**Computed maximum zone-centre phonon frequency without LO shift and minimum optical phonon frequency of crystals that contain lithium**

Calculations with PET-OMat-S in UPET gave maximum zone-centre phonon frequency without LO shift and minimum optical phonon frequency for 11 crystals that contain lithium. The table collects the results.

```
crystal            max. phonon at Γ, no LO shift (cm⁻¹)  min. optical phonon at Γ (cm⁻¹)
LiInAuSn (F-43m)                                    209                            58.63
Li3TlSe2 (Cmme)                                     488                           -87.80
Ca2Li2SbAs (P4mm)                                   347                          -147.36
Li2CdPd (Heusler)                                   384                            86.18
Na6LiAgS4 (C2/m)                                    500                            58.95
LiGa2Pd (Heusler)                                   336                           132.89
LiZr2FeO6 (Amm2)                                    806                          -204.96
Na2LiH6 (P-62m)                                    1944                         -2745.08
Li2AgSn (F-43m)                                     318                           117.47
Li4Pt (Im-3m)                                       436                          -182.82
LiAg2BN2 (I4/mmm)                                  1662                          -189.01
```

A higher minimum optical phonon frequency mostly goes with a lower maximum zone-centre phonon frequency without LO shift. This is a tendency, not a strict rule. The tendency fails for Na6LiAgS4 and Ca2Li2SbAs. The minimum optical phonon frequency is 58.95 cm⁻¹ for Na6LiAgS4 and -147.36 cm⁻¹ for Ca2Li2SbAs. The maximum zone-centre phonon frequency without LO shift is 500 cm⁻¹ for Na6LiAgS4 and 347 cm⁻¹ for Ca2Li2SbAs, so that of Na6LiAgS4 is higher. At 132.89 cm⁻¹, LiGa2Pd has the highest minimum optical phonon frequency in the table. At the other end stands Na2LiH6, with -2745.08 cm⁻¹. The table gives imaginary phonon frequencies with a negative sign. Any such entry indicates that this form of the structure is unstable.